The following table summarizes calculated mean nearest-neighbour distance, work function and surface energy for 15 films that contain cobalt. The calculations employed PBEsol as implemented in the unnamed code.

| crystal | crystal structure | film | mean nearest-neighbour distance (Å) | work function (eV) | surface energy (J/m²) |
|---|---|---|---|---|---|
| MnCo2Si(110) | Heusler | 7.9 Å | 2.3488 | 4.895 | 2.495 |
| Fe2Co4Ni(100) | C2/m | 5.0 Å | 2.3859 | 4.687 | 2.939 |
| TaCo2Cu(11-20) | P3m1 | 5.3 Å | 2.3953 | 4.489 | 1.853 |
| HfCoNiSi2(010) | C2/m | 3.7 Å | 2.2921 | 4.711 | 2.407 |
| CoNiRuGe6(110) | Imm2 | 9.8 Å | 2.4235 | 4.751 | 1.017 |
| CoNiSi4(001) | C2/m | 19.3 Å | 2.2859 | 5.084 | 2.032 |
| ThCoSi3(100) | I4mm | 8.3 Å | 2.3876 | 3.929 | 1.564 |
| Al3CoRu2(100) | Cmmm | 6.2 Å | 2.5060 | 4.824 | 2.536 |
| V2CoRuGe2(100) | Pmn2_1 | 3.8 Å | 2.3192 | 4.627 | 1.976 |
| CeCo2Si2(100) | I4/mmm | 3.9 Å | 2.2057 | 3.985 | 1.940 |
| VCoCu(010) | Imm2 | 10.5 Å | 2.4339 | 4.587 | 3.100 |
| CoMo(101) | P4/mmm | 8.5 Å | 2.5011 | 5.049 | 2.969 |
| FeCo8(100) | I4/mmm | 7.4 Å | 2.3594 | 4.458 | 2.953 |
| FeCo(010) | Imma | 5.9 Å | 2.3847 | 4.936 | 2.713 |
| CoTe2(010) | Pnnm | 18.6 Å | 2.4918 | 4.734 | 0.472 |

Among the crystals considered, Al3CoRu2(100) has the largest mean nearest-neighbour distance (2.5060 Å), while CeCo2Si2(100) has the smallest (2.2057 Å). For the crystals listed, the mean nearest-neighbour distance shows no evident dependence on the work function.